# Calculated longitudinal speed of sound, effective electron mass, elastic constant C11 and minimum optical phonon frequency for crystals of four elements

The table lists 13 crystals of four elements with their longitudinal speed of sound, effective electron mass, elastic constant C11 and minimum optical phonon frequency, calculated with LDA in VASP 6.6.1.

| crystal | structure | longitudinal speed of sound (km/s) | electron mass (mₑ) | C11 (GPa) | min. optical phonon at Γ (cm⁻¹) |
|---|---|---|---|---|---|
| RbKSn2O3 | R-3m | 3.79 | 0.225 | 89.27 | -95 |
| Ba3ZrHf2O9 | P4/mmm | 6.47 | 0.490 | 371.34 | 69 |
| CsBa2PCl2 | P-6m2 | 3.40 | 0.416 | 46.42 | 38 |
| Li2TaSbO6 | R3 | 6.60 | 0.736 | 271.10 | 174 |
| BaCaSn2O6 | P4/mmm | 6.73 | 0.214 | 322.47 | -135 |
| Ca2ZrPbO6 | P4/mmm | 6.70 | 0.329 | 253.64 | -244 |
| MgZnSi2O6 | R3 | 8.90 | 0.406 | 461.09 | 166 |
| Y2Al3GaN6 | P3m1 | 8.18 | 0.407 | 397.20 | 76 |
| BaCaHf2O6 | P4/mmm | 6.39 | 0.455 | 391.17 | -143 |
| NaNbSeS | P-6m2 | 5.38 | 0.498 | 168.54 | 48 |
| BaLiTeF | P4/nmm | 3.78 | 0.481 | 86.37 | 73 |
| BaCaCl2F2 | P4mm | 4.82 | 0.562 | 98.19 | 105 |
| Ga4Sb2AsP | I-4 | 4.75 | 0.036 | 106.53 | 65 |

- The longitudinal speed of sound ranges from 3.40 km/s for CsBa2PCl2 to 8.90 km/s for MgZnSi2O6.
- A higher longitudinal speed of sound tends to go with a higher elastic constant C11 in this table.
- For Ca2ZrPbO6 and BaCaHf2O6, the longitudinal speed of sound is 6.70 km/s and 6.39 km/s, and the elastic constant C11 is 253.64 GPa and 391.17 GPa. Here the crystal with the higher longitudinal speed of sound has the lower elastic constant C11, against the tendency.

Some frequencies in this table are negative. A negative entry marks an imaginary frequency, so the structure is not stable as given. Whether every crystal listed here can actually be made is not settled by these calculations, and some are purely hypothetical.